### Computed effective electron mass, minimum direct gap and mean nearest-neighbour distance for sheets that contain tellurium

For 13 sheets that contain tellurium, the table reports the effective electron mass, minimum direct gap and mean nearest-neighbour distance as calculated with r2SCAN+rVV10 in VASP.

```
crystal            form  electron mass (mₑ)  minimum direct gap (eV)  mean nearest-neighbour distance (Å)
Sb4Te3Se3  single layer               0.132                      0.7                                 2.87
MoTeSe         2 layers               0.579                      0.7                                 2.60
SnSb2Te4   single layer               0.111                      0.8                                 3.06
BiSbTe2S       2 layers               0.103                      0.8                                 2.97
Bi2Te3         3 layers               0.096                      0.8                                 3.10
W2TeS3         2 layers               0.449                      0.9                                 2.45
BiSbTeSe2      2 layers               0.109                      0.9                                 2.90
ScGeBiTe4  single layer               0.530                      1.0                                 2.95
SnPbTe2    single layer               0.109                      1.1                                 2.95
WTe2           2 layers               0.300                      1.1                                 2.72
InTe           3 layers               0.307                      1.2                                 2.81
PbBi2Te4   single layer               0.111                      1.5                                 3.13
Mo2TeS3    single layer               0.563                      1.6                                 2.45
```

The effective electron mass and the mean nearest-neighbour distance mostly run in opposite directions: a larger effective electron mass usually comes with a smaller mean nearest-neighbour distance. Against the trend, the mean nearest-neighbour distance of ScGeBiTe4 is larger than that of WTe2, 2.95 Å against 2.72 Å, although its effective electron mass is larger, 0.530 mₑ against 0.300 mₑ.